Computed density and volume per atom for crystals that contain silicon

We computed the density and volume per atom of 6 crystals that contain silicon at the PBE level in VASP, and the table gathers the values. Unlike the calculated values, the mean atomic mass comes from the formula rather than from the calculations.

| crystal | structure | density (g/cm³) | mean atomic mass (u) | volume per atom (Å³) |
|---|---|---|---|---|
| Si2Sn | I4/mmm | 4.9 | 58 | 19.727 |
| YCo4Si | P-6m2 | 7.1 | 59 | 13.717 |
| Si8GeSnC10 | C222 | 4.0 | 27 | 11.171 |
| Si3Sb4 | P6_3 | 4.1 | 82 | 32.841 |
| ZrHfSi2 | Pmmn | 7.5 | 81 | 18.044 |
| SnSiO4 | F222 | 3.3 | 35 | 17.787 |

On the whole, the volume per atom rises with the mean atomic mass. One departure concerns YCo4Si and Si2Sn. With 59 u, YCo4Si has a higher mean atomic mass than Si2Sn with 58 u, but its volume per atom is smaller: 13.717 Å³ compared with 19.727 Å³.